For 12 crystals that contain carbon, we collect here the mean nearest-neighbour distance, density and maximum zone-centre phonon frequency without LO shift as obtained from rVV10 calculations carried out in VASP. The mean atomic mass is not a result of the calculations but follows directly from the chemical formula.

\begin{tabular}{lrrrrr}
\hline
crystal & structure & mean nearest-neighbour distance (Å) & density (g/cm³) & mean atomic mass (u) & max. phonon at Γ, no LO shift (cm⁻¹) \\
\hline
Te2C & Pa-3 & 1.93 & 4.23 & 89 & 1051.67 \\
GePbC2 & P-6m2 & 2.06 & 6.64 & 76 & 725.83 \\
Ga2CCl2 & P-3m1 & 2.36 & 4.44 & 44 & 462.49 \\
As2TeH4C & P2\_1/c & 1.63 & 3.23 & 37 & 2077.97 \\
Ti2CCl2 & P-3m1 & 2.31 & 3.77 & 36 & 586.36 \\
C8NCl4 & P-1 & 1.47 & 2.08 & 19 & 2215.36 \\
H2SeC4N & P2\_1/c & 1.29 & 2.44 & 18 & 3123.77 \\
CO2 & rutile & 1.18 & 1.79 & 15 & 2304.32 \\
ZnH6C2 & P2\_1/c & 1.19 & 1.86 & 11 & 3027.24 \\
H3CCl & P2\_1/c & 1.23 & 1.42 & 10 & 3107.05 \\
H4CN2O & P2\_12\_12 & 1.08 & 1.54 & 8 & 3477.59 \\
H4CN2O & P-42\_1m & 1.09 & 1.43 & 8 & 3467.81 \\
\hline
\end{tabular}

Crystals with a higher maximum zone-centre phonon frequency without LO shift tend to have a smaller mean nearest-neighbour distance. Among the departures from this tendency is H2SeC4N. Its maximum zone-centre phonon frequency without LO shift of 3123.77 cm⁻¹ exceeds the 2304.32 cm⁻¹ of CO2, whereas its mean nearest-neighbour distance (1.29 Å) is larger than the 1.18 Å found for CO2. For the 6 entries that contain hydrogen, the mean maximum zone-centre phonon frequency without LO shift comes to 3046.90 cm⁻¹. The other entries average 1224.34 cm⁻¹. In terms of maximum zone-centre phonon frequency without LO shift, the table spans from Ga2CCl2, at 462.49 cm⁻¹, up to H4CN2O (P2_12_12), at 3477.59 cm⁻¹.